**Calculated longitudinal speed of sound and density of crystals that contain selenium**

The longitudinal speed of sound and density in this table rest on calculations with Stillinger-Weber in LAMMPS and cover 13 crystals that contain selenium.

| crystal | structure | longitudinal speed of sound (km/s) | density (g/cm³) |
|---|---|---|---|
| Zn3CdSeS3 | Pm | 5.2 | 4.59 |
| Zn3CdSeS3 | Amm2 | 5.3 | 4.60 |
| Zn4TeSeS2 | Amm2 | 5.2 | 4.82 |
| Zn2Cd2SeS3 | R3m | 5.0 | 4.83 |
| Zn3CdSe2S2 | R3m | 4.9 | 4.90 |
| Zn4TeSe2S | Pmm2 | 5.0 | 5.09 |
| Zn5Te2Se2S | R3m | 5.1 | 5.22 |
| ZnCd3Te2SeS | Pm | 3.9 | 5.60 |
| Cd4TeSe2S | P-42m | 4.0 | 5.60 |
| Zn2Cd2TeSe3 | R3m | 4.1 | 5.66 |
| CdHg6Te4Se3 | R3m | 3.0 | 7.82 |
| Hg2SeS | Cc | 3.3 | 8.00 |
| Hg4TeSe3 | P3m1 | 2.9 | 8.22 |

In most pairs of crystals, the one with the higher density has the lower longitudinal speed of sound. Zn5Te2Se2S runs against this trend. Its density is higher than that of Zn3CdSe2S2 (5.22 g/cm³ against 4.90 g/cm³), yet its longitudinal speed of sound is higher (5.1 km/s against 4.9 km/s). A mean density of 8.01 g/cm³ holds for the 3 crystals that contain mercury, against 5.09 g/cm³ for the rest. At 8.22 g/cm³, the density of Hg4TeSe3 is the highest in the table. The lowest density belongs to Zn3CdSeS3 (Pm), with 4.59 g/cm³.